# Calculated band gap and volume per atom of crystals with the zinc-blende structure

The following table gives calculated band gap and volume per atom for 12 crystals with the zinc-blende structure. The calculations used RPBE as implemented in VASP.

```
crystal	band gap (eV)	volume per atom (Å³)
BN	4.5	6.05
GaN	1.5	12.03
AlP	1.8	21.24
GaP	1.5	21.40
AlAs	1.6	24.05
GaAs	0.1	24.50
CdS	1.1	27.21
CuI	1.1	29.76
InAs	0.0	30.63
GaSb	0.0	31.05
CdSe	0.6	31.15
CdTe	0.6	37.98
```

In most pairs of crystals, the one whose volume per atom is larger has the smaller band gap. Take CdTe and InAs. The volume per atom of CdTe is larger, 37.98 Å³ against 30.63 Å³, but its band gap, 0.6 eV, is larger than that of InAs, 0.0 eV. The tendency is also broken by CuI and GaAs, since the larger volume per atom belongs to CuI (29.76 Å³, against 24.50 Å³ for GaAs) while CuI has the larger band gap (1.1 eV, against 0.1 eV). Replacing one element by the heavier members of its group raises the volume per atom at every step: AlAs 24.05 Å³, GaAs 24.50 Å³, InAs 30.63 Å³. The 3 crystals that contain cadmium have a mean volume per atom of 32.11 Å³. For the others, the mean is 22.30 Å³. The volume per atom is largest for CdTe, with 37.98 Å³, and smallest for BN, with 6.05 Å³.